# Defect formation energy and density of states near the Fermi level for a set of point defects in crystals that contain selenium

The following values of defect formation energy and density of states near the Fermi level were calculated for 11 point defects in crystals that contain selenium with r2SCAN+rVV10, using VASP.

| crystal | crystal structure | defect | defect formation energy (eV) | DOS within 0.4 eV of the Fermi level (states/eV per atom) |
|---|---|---|---|---|
| ZrMoSe4 | P-6m2 | O interstitial, cell of 25 atoms | −2.572 | 0.1 |
| MoSnSe2S2 | P3m1 | Se-on-Sn antisite (next to 6 Se), cell of 36 atoms | 0.809 | 0.2 |
| PtSnSe4 | P2/m | Se vacancy (next to 1 Pt and 2 Sn), cell of 23 atoms | 1.748 | 0.1 |
| TiMo3Se4S4 | Pmm2 | Se vacancy (next to 1 Mo and 2 Ti), cell of 23 atoms | 1.793 | 0.2 |
| VCrP2Se8 | C2 | Se vacancy (site 2 of 4), cell of 35 atoms | 1.806 | 0.2 |
| TaWSe2S2 | P3m1 | Se vacancy (next to 3 Ta), cell of 23 atoms | 2.376 | 0.2 |
| ScGeSbSe4 | R3m | Se vacancy (next to 3 Ge), cell of 27 atoms | 2.776 | 0.3 |
| TaMoSe4 | Cm | Se vacancy (site 1 of 4), cell of 35 atoms | 2.948 | 0.4 |
| TaW3Te4Se4 | P3m1 | Se vacancy (site 3 of 4), cell of 35 atoms | 3.431 | 0.3 |
| TaMoTe2Se2 | P3m1 | Se vacancy (next to 3 Mo), cell of 23 atoms | 3.562 | 0.5 |
| NbMoTe2Se2 | P-6m2 | Nb vacancy, cell of 23 atoms | 4.695 | 0.5 |

- Of the crystals listed, the Nb vacancy in NbMoTe2Se2 has the highest defect formation energy (4.695 eV) and the O interstitial in ZrMoSe4 the lowest defect formation energy (−2.572 eV).
- In most cases, a higher density of states near the Fermi level goes with a higher defect formation energy.
- The Se-on-Sn antisite in MoSnSe2S2 and the Se vacancy in PtSnSe4 run against this tendency: the Se-on-Sn antisite in MoSnSe2S2 has the higher density of states near the Fermi level (0.2 states/eV per atom against 0.1 states/eV per atom), yet its defect formation energy is lower (0.809 eV against 1.748 eV).
- For the 3 crystals that contain tellurium, the mean defect formation energy is 3.896 eV. For the remaining crystals it is 1.460 eV.

Neutral defects are assumed throughout. The reference for exchanged atoms is the pure elements.